# Calculated density of states near the Fermi level, mean nearest-neighbour distance and surface energy of films with (101) faces

The following table holds calculated values. It gives the density of states near the Fermi level, mean nearest-neighbour distance and surface energy for 10 films with (101) faces. The calculations used r2SCAN in VASP 6.6.1.

| crystal | crystal structure | film | DOS within 0.2 eV of the Fermi level (states/eV per atom) | mean nearest-neighbour distance (Å) | surface energy (J/m²) |
|---|---|---|---|---|---|
| TiAl(101) | P4/mmm | 9.2 Å | 1.11 | 2.773 | 1.867 |
| Hf2Ge(101) | I4/mcm | 10.2 Å | 0.56 | 2.748 | 2.143 |
| RhPb2(101) | I4/mcm | 4.4 Å | 0.74 | 2.746 | 0.642 |
| Zr2Rh(101) | I4/mcm | 10.5 Å | 1.21 | 2.682 | 1.818 |
| MnPt(101) | P4/mmm | 8.9 Å | 0.38 | 2.657 | 1.510 |
| Zr2Ir(101) | I4/mcm | 4.3 Å | 1.16 | 2.593 | 1.795 |
| NiMo2(101) | I4/mcm | 7.4 Å | 1.05 | 2.427 | 2.842 |
| YTi2S4I(101) | P4/mmm | 4.1 Å | 0.84 | 2.414 | 0.297 |
| LaNi2As2(101) | I4/mmm | 3.8 Å | 0.68 | 2.397 | 0.927 |
| W2B(101) | I4/mcm | 3.6 Å | 0.68 | 2.181 | 3.372 |

The highest surface energy belongs to W2B(101). The lowest surface energy belongs to YTi2S4I(101). Sorting these crystals by surface energy gives no clear pattern in the density of states near the Fermi level.